Volume per atom, density, c-axis lattice thermal conductivity at 300 K and formation energy for crystals of three elements

For 9 crystals of three elements I ran PET-MAD-S 1.6 calculations in UPET 0.3.1. The table shows the resulting volume per atom, density, c-axis lattice thermal conductivity at 300 K and formation energy.

```
crystal	structure	volume per atom (Å³)	density (g/cm³)	c-axis lattice thermal conductivity at 300 K (W/(m K))	formation energy (eV/atom)
KYTe2	R-3m	35.617	4.466	2.2	-1.709
BaLiAs	P-6m2	27.265	4.450	3.8	-1.150
ScInN2	R-3m	11.904	6.549	12.8	-1.077
NaSrP	P-62m	25.284	3.099	3.5	-1.009
SrMg2Sb2	P-3m1	30.290	4.164	6.2	-0.949
Li2CN2	I4/mmm	11.667	1.534	10.4	-0.818
Cd2TeS	P-4m2	30.035	5.314	4.6	-0.666
HfGe2N4	R3m	11.085	8.127	8.6	-0.545
MgHg4Te5	I-4m2	35.162	6.917	0.9	-0.386
```

Of all the entries, ScInN2 comes out with the highest c-axis lattice thermal conductivity at 300 K (12.8 W/(m K)), while the lowest c-axis lattice thermal conductivity at 300 K belongs to MgHg4Te5 (0.9 W/(m K)). As a rough trend, the entries with a higher c-axis lattice thermal conductivity at 300 K have a smaller volume per atom. I'd point to SrMg2Sb2 and NaSrP as one exception. The c-axis lattice thermal conductivity at 300 K is 6.2 W/(m K) for SrMg2Sb2 and 3.5 W/(m K) for NaSrP, while the volume per atom is 30.290 Å³ for SrMg2Sb2 and 25.284 Å³ for NaSrP, so the volume per atom of SrMg2Sb2 is larger despite its higher c-axis lattice thermal conductivity at 300 K. Averaged over the 3 crystals that contain nitrogen, the c-axis lattice thermal conductivity at 300 K is 10.6 W/(m K). For the rest it is 3.5 W/(m K).